**Density of states near the Fermi level, maximum atomic spin moment and degree of spin polarisation near the Fermi level of crystals that contain copper**

This section reports the density of states near the Fermi level, maximum atomic spin moment and degree of spin polarisation near the Fermi level of 12 crystals that contain copper. The values were computed at the PBEsol level using FLEUR.

\begin{tabular}{lrrr}
\hline
crystal & DOS within 0.2 eV of the Fermi level (states/eV per atom) & max. spin moment of an atom (μB) & degree of spin polarisation (\%) \\
\hline
Ti3Co2Cu2 (I4/mmm) & 0.81 & 0.531 & 32 \\
NiCu2Pt (R3m) & 0.86 & 0.414 & 47 \\
Co2Cu (I4/mcm) & 1.12 & 1.705 & 71 \\
Co2Cu (P-3m1) & 0.74 & 1.609 & 54 \\
Al3CoCu2 (P4/mmm) & 0.34 & 0.488 & 17 \\
CoNiCu (Imm2) & 1.17 & 1.675 & 73 \\
Co2NiCu (P3m1) & 0.78 & 1.651 & 56 \\
CoCuAg (P3m1) & 0.87 & 1.684 & 64 \\
GdCu (CsCl type) & 0.84 & 7.000 & 1 \\
In2FeCu4W (R-3m) & 0.85 & 2.846 & 38 \\
MnFeNi3Cu3 (P-4m2) & 0.94 & 3.410 & 61 \\
FeCoNiCu (Pmm2) & 0.78 & 2.543 & 54 \\
\hline
\end{tabular}

The density of states near the Fermi level ranges from 0.34 states/eV per atom for Al3CoCu2 to 1.17 states/eV per atom for CoNiCu. A higher degree of spin polarisation near the Fermi level usually goes together with a higher density of states near the Fermi level in this table. Co2Cu (P-3m1) and GdCu run against this tendency. Co2Cu (P-3m1) has the higher degree of spin polarisation near the Fermi level (54 % against 1 %), yet its density of states near the Fermi level is lower (0.74 states/eV per atom against 0.84 states/eV per atom).